Listed are 14 elemental crystals and their volume per atom and density. The calculations used PBE and were carried out in the unnamed code.

| crystal | volume per atom (Å³) | density (g/cm³) |
|---|---|---|
| Fe (Pm-3m) | 13.36 | 6.9 |
| W (Pm-3n) | 16.37 | 18.6 |
| W (P-3m1) | 16.50 | 18.5 |
| P (P6_522) | 16.68 | 3.1 |
| Ta (P6_3/mmc) | 18.79 | 16.0 |
| Ag (I4_1/amd) | 19.75 | 9.1 |
| Cl (fcc) | 21.23 | 2.8 |
| Br (bcc) | 26.83 | 4.9 |
| In (fcc) | 27.49 | 6.9 |
| La (P4/mmm) | 36.55 | 6.3 |
| Br (C2/m) | 45.03 | 2.9 |
| Ba (P4/mmm) | 60.78 | 3.8 |
| Ba (P2_1/m) | 63.77 | 3.6 |
| Cs (P-3m1) | 116.96 | 1.9 |

The volume per atom mostly runs against the density. A higher density usually comes with a smaller volume per atom. Not every crystal fits. In has the higher density (6.9 g/cm³, against 3.1 g/cm³ for P) but the larger volume per atom (27.49 Å³, against 16.68 Å³). In has the larger volume per atom, yet it is the denser of the two. The reason is that its atoms are heavier on average: 115 u against 31 u for P. The tendency also fails for Ba (P4/mmm) and Cl. With 3.8 g/cm³ against 2.8 g/cm³, Ba (P4/mmm) has the higher density, but its volume per atom is larger: 60.78 Å³ compared with 21.23 Å³ for Cl. The higher density of Ba (P4/mmm) comes from the mass of its atoms. They average 137 u, compared with 35 u for Cl, and this outweighs the larger volume per atom of Ba (P4/mmm). W (Pm-3n) has the highest density in the table, 18.6 g/cm³. The lowest density belongs to Cs, at 1.9 g/cm³.